Computed density and lattice parameter a for crystals of space group Cmcm

The table below lists the density and lattice parameter a of 7 crystals of space group Cmcm, all calculated with HISS in the unnamed plane-wave code.

```
crystal,density (g/cm³),a (Å)
MgSiO3,4.18,2.6673
TiAl2,3.56,3.9815
Zr2HfAlN,7.83,3.3371
Hf3AlN,11.55,3.3058
SrCuO2,5.54,3.4433
Al2Ru,6.36,3.1108
HfTi2AlN,7.22,3.0993
```

The lattice parameter a and the density vary largely independently of each other across the table. For Zr2HfAlN and Hf3AlN the lattice parameter a is nearly the same, 3.3371 Å and 3.3058 Å, whereas the density differs clearly: 7.83 g/cm³ for Zr2HfAlN and 11.55 g/cm³ for Hf3AlN. Of all the entries, TiAl2 reaches the largest lattice parameter a (3.9815 Å), while MgSiO3 has the smallest lattice parameter a (2.6673 Å).